Crystals of space group P-4m2 that contain oxygen: calculated band gaps

For 15 crystals of space group P-4m2 that contain oxygen I calculated the band gaps with PBEsol in FLEUR. The results are in the table that follows. The mean atomic mass in the table is not a calculated result. It follows directly from the chemical formula.

\begin{tabular}{lrr}
\hline
crystal & band gap (eV) & mean atomic mass (u) \\
\hline
Hf3NbO8 & 0.000 & 63 \\
HfSnO4 & 1.881 & 60 \\
HfNbO4 & 0.000 & 56 \\
YTaO4 & 2.367 & 56 \\
ZrHfSn2O8 & 3.207 & 53 \\
HfGeO4 & 1.128 & 53 \\
TaVO4 & 0.000 & 49 \\
TaAlO4 & 3.061 & 45 \\
HfSiO4 & 2.192 & 45 \\
ZrNbO4 & 0.000 & 41 \\
Zr3GeO8 & 1.094 & 40 \\
ScNbO4 & 1.849 & 34 \\
NbAlO4 & 2.247 & 31 \\
ZrSiO4 & 2.076 & 31 \\
MgZnO2 & 1.907 & 30 \\
\hline
\end{tabular}

The band gap does not move consistently in HfSiO4 2.192 eV, HfGeO4 1.128 eV, HfSnO4 1.881 eV, even though one element is simply exchanged for the element below it in the same group. There is no consistent pattern linking band gap to mean atomic mass among these entries.

As usual with PBEsol, these band gaps are probably smaller than measured ones.